## Table of density, band gap and volume per atom for crystals with the cubic perovskite structure

I ran LDA calculations in ABINIT 10.8.3 for 11 crystals with the cubic perovskite structure, and the table gives the density, band gap and volume per atom that came out of them.

| crystal | density (g/cm³) | band gap (eV) | volume per atom (Å³) |
|---|---|---|---|
| ZrGeO3 | 5.26 | 1.5 | 13.37 |
| SnPbO3 | 9.43 | 1.6 | 13.17 |
| PbZrO3 | 8.30 | 2.4 | 13.86 |
| SrHfO3 | 7.86 | 3.7 | 13.26 |
| CaSnO3 | 5.44 | 2.0 | 12.64 |
| KNbO3 | 4.84 | 1.6 | 12.35 |
| BaGeO3 | 7.37 | 0.0 | 11.63 |
| ZrSnO3 | 6.23 | 1.7 | 13.75 |
| CaZrO3 | 4.44 | 3.3 | 13.41 |
| PbTiO3 | 8.59 | 1.5 | 11.71 |
| SrHfS3 | 5.23 | 0.4 | 23.03 |

I find the highest density for SnPbO3, 9.43 g/cm³, and the lowest for CaZrO3, 4.44 g/cm³. If I sort the crystals by density, the volumes per atom show no clear pattern along the list.

I obtain the density by dividing the mean atomic mass by the volume per atom. If the mass is in u and the volume in Å³, the factor 1.6605 converts the result to g/cm³. A similar density does not guarantee a similar volume per atom. ZrGeO3 has 5.26 g/cm³ and SrHfS3 has 5.23 g/cm³, but their volumes per atom are 13.37 Å³ and 23.03 Å³. The 3 crystals that contain lead have a mean density of 8.77 g/cm³, the others one of 5.83 g/cm³.